**Computed minimum direct gap, electron affinity and ionisation energy in films with (11-20) faces**

For 9 films with (11-20) faces I calculated the minimum direct gap, electron affinity and ionisation energy with PBE, using SIESTA 5.4.2, and the following table sets out the results. Before these calculations, the structures had been relaxed with another method, namely LDA.

| crystal | crystal structure | film | minimum direct gap (eV) | electron affinity (eV) | ionisation energy (eV) |
|---|---|---|---|---|---|
| MgSnN2(11-20) | R3m | 8.4 Å | 0.3 | 4.48 | 4.69 |
| Ga2AsP(11-20) | R3m | 5.8 Å | 0.5 | 4.81 | 5.05 |
| Li3Sb(11-20) | P6_3/mmc | 9.1 Å | 0.7 | 3.09 | 3.77 |
| Al3BAs4(11-20) | R3m | 7.7 Å | 1.1 | 4.13 | 5.02 |
| BaCuP(11-20) | P6_3/mmc | 4.1 Å | 1.1 | 1.47 | 2.41 |
| AlGa4As3P2(11-20) | R3m | 3.9 Å | 2.0 | 3.54 | 5.31 |
| GeSn(11-20) | R-3m | 4.3 Å, H-capped | 2.0 | 3.16 | 4.86 |
| Si3Ge(11-20) | P3m1 | 7.7 Å, H-capped | 2.1 | 3.09 | 4.81 |
| LaYO3(11-20) | P-3m1 | 7.5 Å | 3.3 | 0.64 | 3.84 |

I find the largest minimum direct gap for LaYO3(11-20), at 3.3 eV, and the smallest for MgSnN2(11-20), at 0.3 eV. On the whole, crystals with a larger electron affinity have a smaller minimum direct gap, though the rule is not strict. I would point to AlGa4As3P2(11-20) and Li3Sb(11-20) as a case that goes against this. Although AlGa4As3P2(11-20) has the larger electron affinity (3.54 eV, compared with 3.09 eV), its minimum direct gap (2.0 eV) is larger than that of Li3Sb(11-20) (0.7 eV).